Computed density and minimum optical phonon frequency for a set of crystals that contain bismuth

For each of 13 crystals that contain bismuth, the table gives the density and minimum optical phonon frequency as calculated with SevenNet-0 in SevenNet.

<table>
<tr><th>crystal</th><th>density (g/cm³)</th><th>min. optical phonon at Γ (cm⁻¹)</th></tr>
<tr><td>NaLiBi2F12 (R-3m)</td><td>3.756</td><td>-53.50</td></tr>
<tr><td>CaMg2Bi2 (P-3m1)</td><td>5.433</td><td>49.61</td></tr>
<tr><td>SrBi2Se6 (P-31m)</td><td>5.520</td><td>-94.71</td></tr>
<tr><td>Ca2TaBiO6 (Pmm2)</td><td>5.597</td><td>-146.62</td></tr>
<tr><td>Sc2MnBiO6 (R3)</td><td>5.844</td><td>-113.82</td></tr>
<tr><td>GeBiSbSe4 (I-4m2)</td><td>6.088</td><td>-103.91</td></tr>
<tr><td>ScSn2BiO6 (Amm2)</td><td>6.182</td><td>-99.95</td></tr>
<tr><td>La2AlBiO6 (P4/mmm)</td><td>7.032</td><td>-276.36</td></tr>
<tr><td>Sr2TaBiO6 (P4/mmm)</td><td>7.058</td><td>-222.09</td></tr>
<tr><td>Fe2RuBiO6 (R3)</td><td>7.111</td><td>101.07</td></tr>
<tr><td>TaPb2BiO6 (P4/mmm)</td><td>9.527</td><td>-249.04</td></tr>
<tr><td>PtSnBi2O6 (R-3)</td><td>9.604</td><td>-99.71</td></tr>
<tr><td>GaAg6Bi (Pmm2)</td><td>9.654</td><td>19.33</td></tr>
</table>

The density does not follow the minimum optical phonon frequency in any consistent way here. Pair with matching minimum optical phonon frequency but differing density: ScSn2BiO6 (-99.95 cm⁻¹, 6.182 g/cm³) and PtSnBi2O6 (-99.71 cm⁻¹, 9.604 g/cm³).

A negative value in the phonon table stands for an imaginary frequency. The presence of an imaginary frequency means the structure is not stable as given.